Calculated density of states near the Fermi level and work function for films with (10-10) faces that contain carbon

The table lists 10 films with (10-10) faces that contain carbon with their density of states near the Fermi level and work function. We calculated these values with PBE, using CP2K 2026.2. All structures had been relaxed with PBEsol before these calculations.

```
crystal	crystal structure	film	DOS within 0.2 eV of the Fermi level (states/eV per atom)	work function (eV)
Zr2InC(10-10)	P6_3/mmc	14.4 Å	0.529	3.3
Hf2TiC3(10-10)	P-3m1	11.1 Å	0.448	3.6
HfNbC2(10-10)	R-3m	4.6 Å	0.570	4.2
Ta2C(10-10)	CdI2 type	13.4 Å	0.629	3.7
Zr3CN2(10-10)	P-3m1	11.3 Å	0.322	3.5
Hf2CN(10-10)	P-3m1	5.5 Å	0.735	3.4
GeSn2C(10-10)	P6_3mc	6.8 Å	0.363	4.4
Zr2CN(10-10)	R-3m	5.6 Å	0.590	3.8
HfTa2C3(10-10)	P-3m1	8.3 Å	0.345	4.6
TiTa2C3(10-10)	P-3m1	5.4 Å	0.612	4.5
```

At 0.735 states/eV per atom, Hf2CN(10-10) shows the highest density of states near the Fermi level of the set. Zr3CN2(10-10) shows the lowest, with 0.322 states/eV per atom. The table gives no clear link between the density of states near the Fermi level and the work function.